Density of states near the Fermi level, work function and surface energy in a set of films that contain silver

We calculated the density of states near the Fermi level, work function and surface energy of 8 films that contain silver with r2SCAN in GPAW 26.7.0, and the table collects the results.

```
crystal	crystal structure	film	DOS within 0.2 eV of the Fermi level (states/eV per atom)	work function (eV)	surface energy (J/m²)
InAgSe2(11-20)	R-3m	9.9 Å	0.14	4.89	0.6
NiAg2Sn(100)	P4/nmm	4.2 Å	0.55	4.23	1.0
CaAg(001)	Cmcm	4.6 Å	0.35	3.09	0.7
Ti2Ag2SiGe(100)	Pmn2_1	5.7 Å	0.65	4.34	1.6
AgW3(010)	Immm	6.6 Å	0.92	5.03	2.7
MgAl2AgAu2(10-10)	P-3m1	11.6 Å	0.28	4.72	1.2
InAgSn(11-20)	P3m1	6.9 Å	0.31	4.12	0.4
Ag2PdSn(100)	Pmmn	9.4 Å	0.37	4.63	0.8
```

A higher density of states near the Fermi level tends to go with a higher surface energy in this table. The tendency does not hold for CaAg(001) and MgAl2AgAu2(10-10). Although CaAg(001) has the higher density of states near the Fermi level, 0.35 states/eV per atom compared with 0.28 states/eV per atom, its surface energy of 0.7 J/m² is lower than the 1.2 J/m² of MgAl2AgAu2(10-10). A mean surface energy of 0.7 J/m² holds for the 3 crystals that contain tin, against 1.4 J/m² for the rest.